Calculations with MACE-MPA-0, run in MACE, supplied the Young's modulus, mean nearest-neighbour distance, Poisson's ratio and longitudinal speed of sound of the 11 crystals of two elements collected in the table below.

| crystal | Young's modulus (GPa) | mean nearest-neighbour distance (Å) | Poisson's ratio | longitudinal speed of sound (km/s) |
|---|---|---|---|---|
| VN (rock salt) | 254.5 | 2.0348 | 0.354 | 8.1 |
| Hf3N4 (Fd-3m) | 201.8 | 2.1089 | 0.332 | 5.3 |
| PdSe2 (Pa-3) | 66.9 | 2.4967 | 0.338 | 3.8 |
| Ge3Sn (P-4m2) | 66.4 | 2.5371 | 0.306 | 4.1 |
| NiTc3 (Cu3Au type) | 313.6 | 2.6731 | 0.332 | 6.6 |
| Ga2Ge (I4/mcm) | 19.2 | 2.7157 | 0.440 | 3.3 |
| LiZn7 (P-6m2) | 47.9 | 2.7286 | 0.361 | 3.5 |
| NbMo (P2/m) | 181.6 | 2.7523 | 0.377 | 6.0 |
| RhPb (R-3m) | 56.2 | 2.8277 | 0.380 | 2.9 |
| TaNb (CsCl type) | 58.2 | 2.8735 | 0.444 | 4.0 |
| Cd3Pd (Cu3Au type) | 63.3 | 3.0110 | 0.364 | 3.4 |

At one end of the range stands VN, whose longitudinal speed of sound of 8.1 km/s is the highest here. At the other end is RhPb, with 2.9 km/s. In most cases, the crystals with the higher Young's modulus are also the ones with the higher longitudinal speed of sound. The trend does not always hold. Hf3N4 has a higher Young's modulus than NbMo (201.8 GPa against 181.6 GPa), yet its longitudinal speed of sound is lower: 5.3 km/s compared with 6.0 km/s.